Crystals of space group P-4m2 that contain oxygen and their lattice parameter a and minimum direct gap

The table below lists the lattice parameter a and minimum direct gap of 10 crystals of space group P-4m2 that contain oxygen, all calculated with LAK in VASP.

| crystal | a (Å) | minimum direct gap (eV) |
|---|---|---|
| ZrHfO4 | 3.6063 | 5.0 |
| ScTaO4 | 3.5202 | 3.5 |
| LaTaO4 | 3.6424 | 3.2 |
| HfSnO4 | 3.5722 | 3.0 |
| ScNbO4 | 3.5484 | 2.5 |
| LaNbO4 | 3.6825 | 2.4 |
| LuNbO4 | 3.6091 | 2.3 |
| Mg3CdO4 | 3.3210 | 2.3 |
| Zn2SeO | 3.7581 | 1.1 |
| Zn3CdO4 | 3.3338 | 0.8 |

Of all the crystals listed, ZrHfO4 has the largest minimum direct gap (5.0 eV) and Zn3CdO4 the smallest (0.8 eV). In this set, the minimum direct gap does not follow the lattice parameter a in any recognisable way. ZrHfO4 and LuNbO4 have nearly the same lattice parameter a, 3.6063 Å and 3.6091 Å, yet their minimum direct gaps differ clearly: 5.0 eV against 2.3 eV.